For 19 crystals that contain manganese, we calculated the degree of spin polarisation near the Fermi level and elastic constant C44 with PBE, using VASP, and collect the results here.

| crystal | degree of spin polarisation (%) | C44 (GPa) |
|---|---|---|
| MnHgSi (half-Heusler) | 35.2 | 2 |
| MnHgS2 (P3m1) | 38.9 | 13 |
| Mn4P (Pm-3m) | 8.7 | 16 |
| MnAgSi (half-Heusler) | 65.4 | 24 |
| HfMn (WC type) | 13.2 | 30 |
| MnPtSi (half-Heusler) | 38.9 | 39 |
| Mg2MnIn (Heusler) | 46.2 | 39 |
| Mn6FePd (Pm-3) | 10.3 | 51 |
| HfMn (CsCl type) | 75.0 | 53 |
| MnTlNi2 (Heusler) | 33.4 | 61 |
| MnCd (CsCl type) | 61.6 | 65 |
| TiVMnCo (P4mm) | 55.1 | 68 |
| Mn3PdN (Pm-3m) | 29.6 | 72 |
| MnPd3 (Cu3Au type) | 14.9 | 85 |
| MnAlCoCu (P4mm) | 2.8 | 105 |
| MnRh (CsCl type) | 80.2 | 107 |
| Mn3Al (Fm-3m) | 19.1 | 132 |
| MnGaCo2 (Heusler) | 67.9 | 143 |
| MnIr (P4/mmm) | 16.2 | 219 |

Comparing degree of spin polarisation near the Fermi level with elastic constant C44 across the table reveals no clear pattern.